Listed are 17 crystals of space group R-3m with their maximum atomic spin moment and volume per atom, as calculated with PBE in VASP. Unlike the other quantities, the mean atomic mass is taken from the formula rather than calculated.

```
crystal       mean atomic mass (u)  max. spin moment of an atom (μB)  volume per atom (Å³)
LaNd                           142                              3.29                 35.50
MnCdTe2                        106                              4.10                 26.46
Rb4In2Ni7                       76                              0.71                 24.67
La2Al3Fe                        69                              2.43                 21.31
Fe2PI                           67                              2.05                 17.49
Al4Co                           33                              0.62                 14.81
Lu4Ga4Co7Ni3                    87                              1.36                 14.56
Lu2Mn3Co4                       83                              1.46                 13.96
LaZn2Co9                        67                              1.59                 13.41
Al4CoNi2Ru                      48                              0.75                 12.41
Ni3Ir                           92                              0.67                 12.16
Ti6Mn2BC4                       35                              2.55                 12.13
VFe2Rh                          66                              0.97                 12.11
Cr4AlGa3Co8                     57                              1.62                 11.68
Mn2NF                           36                              2.90                 10.66
MgCuO2                          30                              0.59                  9.71
Ti2MnB6                         24                              2.25                  8.34
```

A larger volume per atom tends to go with a higher mean atomic mass. Although the volume per atom of Fe2PI is larger than that of Ni3Ir (17.49 Å³ against 12.16 Å³), its mean atomic mass is lower (67 u against 92 u). Among these crystals the volume per atom is largest for LaNd (35.50 Å³) and smallest for Ti2MnB6 (8.34 Å³). For the 3 crystals that contain lanthanum, the mean volume per atom is 23.41 Å³, against 14.37 Å³ for the others.